### Maximum atomic spin moment and gap between filled and empty levels for a set of antimony-doped crystals: calculated values

Calculations with HSE06 in VASP were carried out for 8 antimony-doped crystals. The table gives the resulting maximum atomic spin moment and gap between filled and empty levels. The atomic positions and cell parameters were fixed at the result of a preceding relaxation with PBEsol.

| crystal | crystal structure | defect | max. spin moment of an atom (μB) | gap between filled and empty levels (eV) |
|---|---|---|---|---|
| Ca2Mn3O8 | C2/m | Sb-doped, cell of 26 atoms | 2.996 | 0.627 |
| GeNi2O4 | spinel | Sb-doped, cell of 28 atoms | 1.694 | 0.527 |
| LiInSi2O6 | C2/c | Sb-doped, cell of 40 atoms | 0.370 | 1.878 |
| NaS | P6_3/mmc | Sb-doped, +1% biaxial strain in the (0001) plane, cell of 32 atoms | 0.304 | 0.000 |
| SiGeSn2O8 | C2 | Sb-doped, cell of 24 atoms | 0.235 | 1.490 |
| Na3Ca2LiI2N2 | Fmmm | Sb-doped, cell of 30 atoms | 0.216 | 1.179 |
| ZrHfGe2O8 | I-4m2 | Sb-doped, cell of 36 atoms | 0.195 | 0.779 |
| Sn3PbO4 | – | Sb-doped, sheet, cell of 32 atoms | 0.053 | 0.211 |

The gap between filled and empty levels ranges from 0.000 eV for Sb-doped NaS to 1.878 eV for Sb-doped LiInSi2O6. No clear relation between the gap between filled and empty levels and the maximum atomic spin moment can be seen in this table.